This table collects calculated lattice parameter a and density for 11 crystals of space group P2_13 that contain germanium, obtained with PET-OMat-S as implemented in UPET 0.3.1.

```
crystal   a (Å)  density (g/cm³)
WGe      5.0064           13.576
RuGe     4.8907            9.863
RhGe     4.9215            9.781
MoGe     4.9973            8.972
FeGe     4.6624            8.419
BaPtGe   6.8656            8.313
NiGe     4.7230            8.280
NbGe     5.1687            7.963
MnGe     4.7802            7.757
CuGe     4.9575            7.424
VGe      4.8841            7.045
```

Of all entries, BaPtGe has the largest lattice parameter a (6.8656 Å) and FeGe the smallest (4.6624 Å). The lattice parameter a and the density show no clear relation in this table. For WGe and CuGe, the lattice parameter a is nearly identical (5.0064 Å, 4.9575 Å), while the density is 13.576 g/cm³ and 7.424 g/cm³ respectively.